This table lists the band gap, electron affinity and surface energy of 10 films with (001) faces. The values were calculated with r2SCAN in GPAW.

| crystal | crystal structure | film | band gap (eV) | electron affinity (eV) | surface energy (J/m²) |
|---|---|---|---|---|---|
| SnO2(001) | P4_2/mnm | 8.0 Å | 1.100 | 5.60 | 2.2 |
| MgTi2O5(001) | Cmcm | 15.0 Å | 2.696 | 3.64 | 1.4 |
| CaI2(001) | Pnnm | 4.5 Å | 4.695 | 2.36 | 0.2 |
| NaHS(001) | P2_1/m | 11.6 Å | 3.908 | 1.52 | 0.2 |
| PbSe(001) | rock salt | 15.5 Å | 0.974 | 3.62 | 0.2 |
| KSbS2(001) | C2/c | 11.7 Å | 1.650 | 3.23 | 0.2 |
| SnSe(001) | rock salt | 9.0 Å | 0.415 | 3.74 | 0.3 |
| SiO2(001) | C2/c | 13.7 Å | 2.762 | 4.27 | 2.3 |
| CdSb(001) | Pbca | 8.5 Å | 1.040 | 3.69 | 0.3 |
| NaMgF3(001) | Pnma | 5.3 Å | 6.559 | 1.62 | 0.7 |

SnO2(001) has an electron affinity of 5.60 eV. This is the largest electron affinity in the table. NaHS(001) has the smallest electron affinity, at 1.52 eV. The columns for surface energy and electron affinity show a trend. The electron affinity mostly increases as the surface energy increases.

The trend does not hold for NaMgF3(001) and PbSe(001). NaMgF3(001) has a surface energy of 0.7 J/m², while PbSe(001) has 0.2 J/m². However, NaMgF3(001) has an electron affinity of 1.62 eV, which is smaller than the 3.62 eV of PbSe(001). The 3 crystals that contain oxygen have a mean electron affinity of 4.50 eV. The other crystals have a mean electron affinity of 2.83 eV.